### Exercise: density and volume per atom for a set of crystals of space group P1

For this exercise, the density and volume per atom of 13 crystals of space group P1 were calculated with SevenNet-l3i5+D3(BJ), using SevenNet 0.13.0, and collected in the table below. Only the mean atomic mass was independent of the calculations, being fixed by the formula of each crystal.

```
crystal       density (g/cm³)  volume per atom (Å³)  mean atomic mass (u)
ZrTi3O8                  4.80                 10.46                  30.2
YTaBr7Cl                 4.48                 32.07                  86.5
AlGaIn2P4                4.10                 22.78                  56.3
ZrTi2Si3O12              2.68                 15.93                  25.7
Zn4Si2GeSnN8             5.65                 11.42                  38.8
Al4GaIn3N8               5.32                 12.37                  39.6
Al4Ga3InN8               4.95                 11.40                  34.0
YTaIBr7                  4.75                 33.40                  95.6
HfSi2GeN4O2              4.86                 13.51                  39.5
Bi2Sb2Te5Se              7.24                 31.63                 137.8
YTaBr3Cl5                3.75                 30.43                  68.7
Ga2TeSe2                 5.27                 26.80                  85.0
TaNbAl2N4O2              4.21                 16.41                  41.6
```

We found no clear connection between density and volume per atom among these crystals. Mean atomic mass divided by volume per atom gives the density of a crystal. Taking the mass in u and the volume in Å³, a factor of 1.6605 converts the result to g/cm³. With a density of 4.80 g/cm³, ZrTi3O8 was close to YTaIBr7 at 4.75 g/cm³. Their volumes per atom, however, were clearly apart, at 10.46 Å³ and 33.40 Å³.